Summary of mean nearest-neighbour distance and net spin moment per atom for films that contain rhodium

The following table contains calculated values of the mean nearest-neighbour distance and net spin moment per atom for 8 films that contain rhodium. The calculations were performed in VASP with PBEsol.

\begin{tabular}{lrrrr}
\hline
crystal & crystal structure & film & mean nearest-neighbour distance (Å) & net moment per atom (μB) \\
\hline
CoNi2Cu2Rh(100) & – & 12 Å, Rh at the surface & 2.426 & 0.476 \\
Co3Rh2(0001) & – & 10 Å, Rh at the surface & 2.441 & 1.162 \\
Co2PdRh(001) & – & 9 Å, Rh at the surface & 2.479 & 1.288 \\
Co4Rh3Ru2(001) & – & 12 Å, Ru at the surface & 2.496 & 0.826 \\
Co4Pt2Rh3(001) & – & 12 Å, Pt at the surface & 2.520 & 0.938 \\
MnRh2Ge(110) & Heusler & 6.4 Å & 2.531 & 1.042 \\
Al2Fe3Rh5(110) & – & 10 Å, Al at the surface & 2.533 & 1.281 \\
NiRh4(110) & – & 13 Å, Ni at the surface & 2.546 & 0.121 \\
\hline
\end{tabular}

From these data, no systematic connection between mean nearest-neighbour distance and net spin moment per atom can be identified. Of the crystals in the table, Co2PdRh(001) has the largest net spin moment per atom, at 1.288 μB, and NiRh4(110) has the smallest, at 0.121 μB.